The data cover 8 crystals that contain indium. Their elastic constant C13 and volume per atom were computed in the unnamed code at the r2SCAN+rVV10 level.

```
crystal	structure	C13 (GPa)	volume per atom (Å³)
InBO3	R-3c	124.0	10.4
In2O3	R-3	82.7	13.3
AlGa2In2P5	I-4m2	61.6	22.2
InAgSe2	I-42d	49.4	27.6
InGe2SbS5	P3m1	25.2	22.1
InGe2BiS5	P3m1	24.9	22.6
In2SeS	P-3m1	13.3	27.9
In4Se3S	P3m1	12.5	28.8
```

The volume per atom and the elastic constant C13 tend to move in opposite directions. Where the volume per atom is larger, the elastic constant C13 is mostly lower. Against the trend, the elastic constant C13 of AlGa2In2P5 is higher than that of InGe2SbS5, at 61.6 GPa against 25.2 GPa. This holds although the volume per atom of AlGa2In2P5 is larger, at 22.2 Å³ against 22.1 Å³. The volume per atom ranges from 10.4 Å³ for InBO3 to 28.8 Å³ for In4Se3S.